The table lists mean nearest-neighbour distance and density for 13 crystals of two elements, calculated with PW91 in VASP. The mean atomic mass needs no calculation, since the formula already fixes it.

| crystal | structure | mean atomic mass (u) | mean nearest-neighbour distance (Å) | density (g/cm³) |
|---|---|---|---|---|
| FePd | P4/mmm | 81.13 | 2.689 | 9.739 |
| Li2F | CdI2 type | 10.96 | 2.042 | 1.491 |
| MgRu2 | cubic Laves | 75.48 | 2.721 | 7.806 |
| GaF3 | R-3c | 31.68 | 1.921 | 4.221 |
| TaMo5 | P4/mmm | 110.12 | 2.751 | 11.271 |
| SiGe2 | Pm | 57.78 | 2.430 | 4.221 |
| NbN | wurtzite | 53.46 | 2.001 | 6.577 |
| CaC2 | I4/mmm | 21.37 | 1.694 | 2.205 |
| TaC | rock salt | 96.48 | 2.243 | 14.206 |
| InBi | rock salt | 161.90 | 3.166 | 8.474 |
| AlNi | P2_13 | 42.84 | 2.416 | 5.746 |
| TiSi2 | P6_222 | 34.68 | 2.581 | 4.037 |
| TiFe | CsCl type | 51.86 | 2.555 | 6.705 |

Crystals with a higher density mostly have a higher mean atomic mass as well. The tendency does not hold for TaC and InBi. The density of TaC is higher, at 14.206 g/cm³ against 8.474 g/cm³, but its mean atomic mass is lower: 96.48 u against 161.90 u. For InBi the volume per atom is 31.73 Å³, and for TaC it is 11.28 Å³. This is why InBi ends up less dense, even with the heavier atoms. TaC tops the table in density with 14.206 g/cm³, while Li2F comes last with 1.491 g/cm³. PW91 usually gives volumes slightly larger than measured ones, and so densities slightly too low.